Crystals of space group C222 that contain sulfur: calculated volume per atom, density and lattice parameter c

For 11 crystals of space group C222 that contain sulfur, the table reports volume per atom, density and lattice parameter c as obtained from calculations with PBE. These calculations were carried out in GPAW 26.7.0.

| crystal | volume per atom (Å³) | density (g/cm³) | c (Å) |
|---|---|---|---|
| ScGa3Ge2S8 | 19.7 | 3.96 | 7.37 |
| Ga3InGe2S8 | 19.9 | 4.32 | 7.47 |
| Ga3Ge2BiS8 | 20.7 | 4.70 | 7.55 |
| MgZn4CdSe2S4 | 22.6 | 4.18 | 5.64 |
| Zr2HfTiS8 | 23.3 | 3.96 | 7.09 |
| HfTi2SnS8 | 23.7 | 3.79 | 7.01 |
| Ge2BiSb3S8 | 23.9 | 4.84 | 7.82 |
| Zr2HfGeS8 | 24.4 | 3.91 | 7.07 |
| ZrHfSn2S8 | 26.3 | 4.02 | 7.07 |
| Si2GeS6 | 28.1 | 2.11 | 6.99 |
| RbKMg4As2S2 | 30.5 | 2.37 | 6.51 |

Ge2BiSb3S8 shows the largest lattice parameter c in the table, with 7.82 Å. MgZn4CdSe2S4 lies at the other end, with 5.64 Å. The data show a tendency for the lattice parameter c and the density to move together. A crystal with a larger lattice parameter c mostly has a higher density. A counterexample is found in Zr2HfGeS8 and MgZn4CdSe2S4. With 7.07 Å against 5.64 Å, Zr2HfGeS8 has the larger lattice parameter c. With 3.91 g/cm³ against 4.18 g/cm³, its density is still lower than that of MgZn4CdSe2S4.